Using GFN1-xTB in tblite, we calculated the Young's modulus and lattice parameter b of 11 crystals of space group Pm that contain carbon, which the table below summarizes.

| crystal | Young's modulus (GPa) | b (Å) |
|---|---|---|
| Ge8Sn3C | 55.43 | 4.042 |
| Si10GeSn4C | 79.38 | 3.968 |
| Si6SnC | 111.52 | 3.844 |
| Si5Ge3SnC3 | 121.25 | 3.680 |
| HfSi5C6 | 235.89 | 3.227 |
| TaSi5C6 | 254.09 | 3.133 |
| TiSi8SnC10 | 278.78 | 3.167 |
| HfTi5C3N3 | 304.38 | 3.028 |
| Si5SnC6 | 307.80 | 3.182 |
| Si8GeSnC10 | 309.88 | 3.179 |
| Si7SnC8 | 310.13 | 3.173 |

- The Young's modulus mostly decreases as the lattice parameter b increases.
- Si5SnC6 departs from this trend. Its lattice parameter b is larger than that of TaSi5C6 (3.182 Å against 3.133 Å), yet its Young's modulus is higher (307.80 GPa against 254.09 GPa).
- The 4 crystals that contain germanium have a mean Young's modulus of 141.48 GPa, compared with 257.51 GPa for the others.